# Computed elastic constant C33, bulk modulus and volume per atom across crystals that contain oxygen

The calculations used PET-OMat-S in UPET and cover 8 crystals that contain oxygen. For each, the table gives the elastic constant C33, bulk modulus and volume per atom.

```
crystal,C33 (GPa),bulk modulus (GPa),volume per atom (Å³)
LaZnFeO4 (R3m),173,125,14.13
Li2NbZnO4 (P-6m2),176,114,11.51
YCr2BiO6 (R3),179,148,12.93
AuSbO2 (R-3m),199,93,17.75
CdCo2SnO6 (R3),233,152,10.92
ZnGeO3 (R-3),242,162,10.34
V3CrO6 (R3),275,193,10.64
GaAuO2 (R-3m),403,151,12.53
```

The elastic constant C33 mostly increases with the bulk modulus, so a higher bulk modulus usually means a higher elastic constant C33. LaZnFeO4 and AuSbO2 run against this tendency. LaZnFeO4 has the higher bulk modulus of the two (125 GPa against 93 GPa), yet its elastic constant C33 is lower (173 GPa against 199 GPa). Across the table, the elastic constant C33 spans from 173 GPa for LaZnFeO4 up to 403 GPa for GaAuO2.